I calculated the density and mean nearest-neighbour distance of 19 crystals that contain copper with PET-OMAD-S in UPET 0.3.1, and the table below lists the results. I did not calculate the mean atomic mass. It comes from the chemical formula alone.

```json
[
  {"crystal": "KCu2BN2", "structure": "I4/mmm", "density (g/cm³)": 4.9, "mean atomic mass (u)": 34, "mean nearest-neighbour distance (Å)": 1.8494},
  {"crystal": "CaCu2O3", "structure": "Pmmn", "density (g/cm³)": 4.9, "mean atomic mass (u)": 36, "mean nearest-neighbour distance (Å)": 1.9210},
  {"crystal": "Cu3TeC", "structure": "Pmmm", "density (g/cm³)": 7.4, "mean atomic mass (u)": 66, "mean nearest-neighbour distance (Å)": 2.0922},
  {"crystal": "Cu2AuCl3", "structure": "P3m1", "density (g/cm³)": 6.1, "mean atomic mass (u)": 72, "mean nearest-neighbour distance (Å)": 2.2487},
  {"crystal": "CuS", "structure": "P4_2/mmc", "density (g/cm³)": 4.6, "mean atomic mass (u)": 48, "mean nearest-neighbour distance (Å)": 2.2587},
  {"crystal": "CuSe", "structure": "Cmcm", "density (g/cm³)": 6.2, "mean atomic mass (u)": 71, "mean nearest-neighbour distance (Å)": 2.3432},
  {"crystal": "ZnCu2GeSe4", "structure": "I-4", "density (g/cm³)": 5.6, "mean atomic mass (u)": 73, "mean nearest-neighbour distance (Å)": 2.3859},
  {"crystal": "CuBr", "structure": "zinc blende", "density (g/cm³)": 5.5, "mean atomic mass (u)": 72, "mean nearest-neighbour distance (Å)": 2.4193},
  {"crystal": "Al3CoNiCu", "structure": "Cmcm", "density (g/cm³)": 6.0, "mean atomic mass (u)": 44, "mean nearest-neighbour distance (Å)": 2.4252},
  {"crystal": "Cu2IBr", "structure": "P-4m2", "density (g/cm³)": 5.8, "mean atomic mass (u)": 83, "mean nearest-neighbour distance (Å)": 2.4750},
  {"crystal": "CuAg2SbSe4", "structure": "Amm2", "density (g/cm³)": 6.4, "mean atomic mass (u)": 90, "mean nearest-neighbour distance (Å)": 2.4751},
  {"crystal": "ZnCu3", "structure": "P-6m2", "density (g/cm³)": 9.0, "mean atomic mass (u)": 64, "mean nearest-neighbour distance (Å)": 2.5335},
  {"crystal": "CuMo", "structure": "P4/nmm", "density (g/cm³)": 9.7, "mean atomic mass (u)": 80, "mean nearest-neighbour distance (Å)": 2.5452},
  {"crystal": "Cu3Sn", "structure": "P-6m2", "density (g/cm³)": 8.6, "mean atomic mass (u)": 77, "mean nearest-neighbour distance (Å)": 2.5491},
  {"crystal": "Cu2HgSnTe4", "structure": "I-42m", "density (g/cm³)": 6.7, "mean atomic mass (u)": 120, "mean nearest-neighbour distance (Å)": 2.6218},
  {"crystal": "CuAgRu2", "structure": "P2/m", "density (g/cm³)": 11.3, "mean atomic mass (u)": 93, "mean nearest-neighbour distance (Å)": 2.6375},
  {"crystal": "Sr2CaMgCu4Sb4", "structure": "C2/m", "density (g/cm³)": 6.0, "mean atomic mass (u)": 82, "mean nearest-neighbour distance (Å)": 2.7525},
  {"crystal": "ZrCuPb", "structure": "P6_3/mmc", "density (g/cm³)": 10.5, "mean atomic mass (u)": 121, "mean nearest-neighbour distance (Å)": 2.7602},
  {"crystal": "Y4Cu3Ir", "structure": "Im-3m", "density (g/cm³)": 7.7, "mean atomic mass (u)": 92, "mean nearest-neighbour distance (Å)": 2.9514}
]
```

Y4Cu3Ir has the largest mean nearest-neighbour distance in the table, 2.9514 Å, and KCu2BN2 the smallest, 1.8494 Å. Crystals with a higher mean atomic mass mostly have a larger mean nearest-neighbour distance as well, though not without exceptions. Cu2AuCl3 does not fit this: its mean atomic mass is higher than that of Al3CoNiCu (72 u against 44 u), yet its mean nearest-neighbour distance is smaller (2.2487 Å against 2.4252 Å).